For 12 point defects in crystals that contain aluminium I calculated the distance to the site's neighbours and change in volume per atom with PBE, using VASP 6.6.1. The results are in the table below.

```
crystal      crystal structure                      defect  mean distance to neighbours (Å)  change in volume (%)
ScAlO3                     R3c                      25% Pb                           2.3563                 11.67
Al2SiO5                    P-1  Mg-doped, cell of 32 atoms                           2.0503                  1.93
AlGa5Sb6                    Cm  Mg-doped, cell of 24 atoms                           2.7683                  0.70
AlIn3P3N                  Amm2                      25% Ge                           2.3540                  0.50
Sc2AlN3                   P2/m                     4.17% C                           2.1970                  0.49
Al5GaN6                     R3  Si-doped, cell of 48 atoms                           1.7905                  0.40
Al4In4SbAs7                 Pm   S-doped, cell of 32 atoms                           2.6307                  0.30
AlFeCo2                 P4/mmm                    12.5% Ge                           2.4860                  0.22
AlCo2O4                   Imma  Cu-doped, cell of 28 atoms                           1.9778                  0.15
V2AlC                 P6_3/mmc                      25% Zn                           2.8345                  0.14
HfAl                    P4/mmm                    6.25% Nb                           2.9468                 -0.62
CdAl2O4                 spinel  Li-doped, cell of 28 atoms                           2.0168                 -3.03
```

Distance to the site's neighbours ranges from 1.7905 Å for Si-doped Al5GaN6 up to 2.9468 Å for HfAl with 6.25% Nb. I see no clear relation between distance to the site's neighbours and change in volume per atom in this table.